The table lists density and volume per atom for 13 crystals that contain fluorine. All values were calculated with SevenNet-0+D3(BJ) in SevenNet 0.13.0.

<table>
<tr><th>crystal</th><th>structure</th><th>density (g/cm³)</th><th>volume per atom (Å³)</th></tr>
<tr><td>BiF3</td><td>Fm-3m</td><td>9.5</td><td>11.61</td></tr>
<tr><td>SrCa2SnF8</td><td>P4mm</td><td>4.0</td><td>15.33</td></tr>
<tr><td>BaSnF4</td><td>P4/nmm</td><td>5.2</td><td>17.54</td></tr>
<tr><td>Na4SrTe2F2</td><td>P4/mmm</td><td>2.8</td><td>31.08</td></tr>
<tr><td>LiF</td><td>rock salt</td><td>2.7</td><td>8.03</td></tr>
<tr><td>SbI3Cl7F</td><td>P1</td><td>3.4</td><td>31.73</td></tr>
<tr><td>Cs4TaBiF12</td><td>P-3m1</td><td>4.7</td><td>22.49</td></tr>
<tr><td>Ca2NF</td><td>P-3m1</td><td>3.0</td><td>15.50</td></tr>
<tr><td>H3OF</td><td>Pnma</td><td>1.6</td><td>8.04</td></tr>
<tr><td>Na2PdF6</td><td>Fm-3m</td><td>3.6</td><td>13.70</td></tr>
<tr><td>BiF5</td><td>I4/m</td><td>5.3</td><td>15.91</td></tr>
<tr><td>CaHfO2F2</td><td>R3m</td><td>6.5</td><td>12.23</td></tr>
<tr><td>KSrCO3F</td><td>P-6m2</td><td>3.0</td><td>16.21</td></tr>
</table>

In this table, the volume per atom and the density show no clear relation. The density of a crystal follows from its mean atomic mass and its volume per atom. The mass in u is divided by the volume in Å³. The factor 1.6605 then gives g/cm³.